This update covers 7 crystals of four elements, with the formation energy and maximum atomic spin moment of each calculated with PBE+U in VASP 6.6.1.

| crystal | structure | formation energy (eV/atom) | max. spin moment of an atom (μB) |
|---|---|---|---|
| Gd2AuAsP2 | Pnma | −0.964 | 6.9 |
| La4NiAgO8 | Cmmm | −2.839 | 1.6 |
| Na5MnSbO6 | P-31c | −1.690 | 4.6 |
| Mn2NiMoO6 | R3 | −1.862 | 4.6 |
| BaCa2V2O7 | Cmcm | −2.978 | 1.0 |
| VCoAgF6 | Cmm2 | −2.456 | 2.8 |
| Li3V3NiO8 | C2 | −2.276 | 1.8 |

Of the crystals in the table, Gd2AuAsP2 has the highest formation energy, at −0.964 eV/atom, and BaCa2V2O7 the lowest, at −2.978 eV/atom. On the whole, the maximum atomic spin moment follows the formation energy upward, although some crystals may not fit the trend. The trend does not hold for Li3V3NiO8 compared with VCoAgF6. With −2.276 eV/atom against −2.456 eV/atom, Li3V3NiO8 has the higher formation energy, but its maximum atomic spin moment of 1.8 μB is smaller than that of VCoAgF6, which is 2.8 μB. Averaged over the 3 crystals that contain vanadium, the formation energy is −2.570 eV/atom. The other crystals average −1.839 eV/atom.